### Computed lattice parameter a and band gap for crystals of space group P4/nmm that contain fluorine

For 10 crystals of space group P4/nmm that contain fluorine, the lattice parameter a and band gap were calculated with rev-vdW-DF2 using VASP, and the results are collected in the table below. Unlike the other columns, the mean atomic mass is not calculated but is determined by the formula alone.

| crystal | a (Å) | band gap (eV) | mean atomic mass (u) |
|---|---|---|---|
| GeSnF4 | 4.396 | 2.827 | 44.56 |
| BaSnF4 | 4.392 | 3.551 | 55.34 |
| BaClF | 4.374 | 5.314 | 63.93 |
| SnPbF4 | 4.369 | 3.397 | 66.98 |
| SrSnF4 | 4.314 | 3.514 | 47.05 |
| BaGeF4 | 4.297 | 3.976 | 47.66 |
| PbIF | 4.220 | 1.746 | 117.70 |
| SrClF | 4.118 | 5.836 | 47.36 |
| CaClF | 3.875 | 5.594 | 31.51 |
| TlF | 3.748 | 2.884 | 111.69 |

For the crystals considered here, the band gap and the lattice parameter a vary largely independently of each other. As one element is replaced by its heavier group neighbours (CaClF 3.875 Å, SrClF 4.118 Å, BaClF 4.374 Å), the lattice parameter a grows steadily.

The largest lattice parameter a in the table belongs to GeSnF4, at 4.396 Å, while the smallest is that of TlF, at 3.748 Å. A mean lattice parameter a of 4.368 Å is found for the 4 crystals that contain tin, compared with 4.105 Å for the rest of the table.